For 16 crystals that contain selenium, the table gives the band gaps that PBEsol0 calculations in VASP 6.6.1 yield. A relaxation with PBE precedes these calculations and supplies the structures. The mean atomic mass in the table follows from the formula rather than from the calculations.

| crystal | band gap (eV) | mean atomic mass (u) |
|---|---|---|
| Pb4SeS3 (Cmmm) | 1.473 | 125.5 |
| Pb4SeS3 (Pmmm) | 1.480 | 125.5 |
| Cd4Te3Se (P-43m) | 1.879 | 113.9 |
| SnPb2SeS2 (I4mm) | 1.639 | 112.7 |
| In8Te6SeS (Cmm2) | 1.061 | 112.2 |
| Cd2TeSe (P-4m2) | 1.827 | 107.8 |
| CdPbSeS (R3m) | 2.567 | 107.7 |
| Cd4TeSe3 (P-43m) | 1.899 | 101.8 |
| CdSe (zinc blende) | 2.022 | 95.7 |
| BaNaAgSnSe4 (C2) | 2.167 | 87.8 |
| CuSbSe2 (Pnma) | 1.844 | 85.8 |
| MgCdSe2 (P3m1) | 2.791 | 73.7 |
| K2NaNb3Se9 (P3m1) | 1.390 | 72.7 |
| KNbCu2Se4 (Ama2) | 2.999 | 71.9 |
| MgZnSe2 (P3m1) | 3.161 | 61.9 |
| K2Se (antifluorite) | 3.576 | 52.4 |

- Of all entries, K2Se has the largest band gap, at 3.576 eV, and In8Te6SeS the smallest band gap, at 1.061 eV.
- Crystals with a higher mean atomic mass mostly have a smaller band gap.
- Compare Cd4Te3Se with K2NaNb3Se9: the mean atomic mass is 113.9 u for Cd4Te3Se and 72.7 u for K2NaNb3Se9, while the band gap is 1.879 eV and 1.390 eV. So the crystal with the higher mean atomic mass here has the larger band gap.
- A similar mean atomic mass, 72.7 u for K2NaNb3Se9 and 71.9 u for KNbCu2Se4, does not bring a similar band gap. The values are 1.390 eV and 2.999 eV.